# Computed maximum atomic spin moment and work function for a set of films with (110) faces

Using VASP at the PBE level, we calculated the maximum atomic spin moment and work function of 18 films with (110) faces. The results are tabulated below.

```
crystal            crystal structure                     film  max. spin moment of an atom (μB)  work function (eV)
MnNi2(110)                    I4/mmm                    9.3 Å                               3.9                4.42
TiCo2Pt(110)                       –   8 Å, Pt at the surface                               1.6                4.90
Ni2CuPt(110)                       –   8 Å, Cu at the surface                               0.7                4.64
Fe2NiRu(110)                  P4/mmm                    4.2 Å                               3.0                4.70
Nb2Ni5Mo3Si5(110)                  –  10 Å, Nb at the surface                               0.8                4.40
CoNiSi2(110)                    Pmm2                    8.7 Å                               0.0                4.89
Co2CuAg(110)                    P4mm                    3.8 Å                               1.9                4.67
Fe2CoAg(110)                    Pmmm                    6.4 Å                               2.8                4.68
FeNi(110)                          –   8 Å, Ni at the surface                               2.6                4.71
AlCoNi(110)             half-Heusler                    3.9 Å                               1.3                4.44
FeCo(110)                  CsCl type                   10.1 Å                               2.9                4.82
ZnAl3FeNi3(110)                 P4mm                    6.2 Å                               2.0                4.68
MnCoNi2(110)                    Pmmm                    8.3 Å                               3.7                4.70
MnCo2Pd(110)                    P4mm                    3.9 Å                               3.8                4.53
MnNiO2(110)                   P4/mmm                    4.4 Å                               4.2                3.96
AlFe3(110)                     Fm-3m                    4.1 Å                               2.4                4.64
Co(110)                          fcc                    8.7 Å                               1.8                4.43
MnCo3(110)                      Pmmm                    8.1 Å                               3.6                4.68
```

TiCo2Pt(110) tops the table for work function with 4.90 eV, while MnNiO2(110) comes last with 3.96 eV. There is no obvious connection between the maximum atomic spin moment and the work function of these crystals. The 5 crystals that contain manganese have a mean work function of 4.46 eV, compared with 4.66 eV for the rest.